The values of gap between filled and empty levels and maximum atomic spin moment below were calculated, not measured. They cover 6 point defects in crystals that contain fluorine and were obtained with PBEsol in SIESTA 5.4.2. The geometries used here were relaxed with r2SCAN first.

```
crystal   crystal structure                             defect  gap between filled and empty levels (eV)  max. spin moment of an atom (μB)
KZnF3      cubic perovskite   F interstitial, cell of 36 atoms                                       0.0                             0.070
Sr3AlO4F             I4/mcm         Cd-doped, cell of 36 atoms                                       0.1                             0.203
RbAsF6                  R-3        F vacancy, cell of 23 atoms                                       0.8                             0.400
MgRhF6                  R-3         Sb-doped, cell of 32 atoms                                       0.0                             0.439
RbCdF3     cubic perovskite         Ag-doped, cell of 35 atoms                                       0.0                             0.500
Cs2SiF6               Fm-3m  Cu interstitial, cell of 37 atoms                                       0.7                             0.573
```

Knowing the maximum atomic spin moment of a crystal here says little about its gap between filled and empty levels.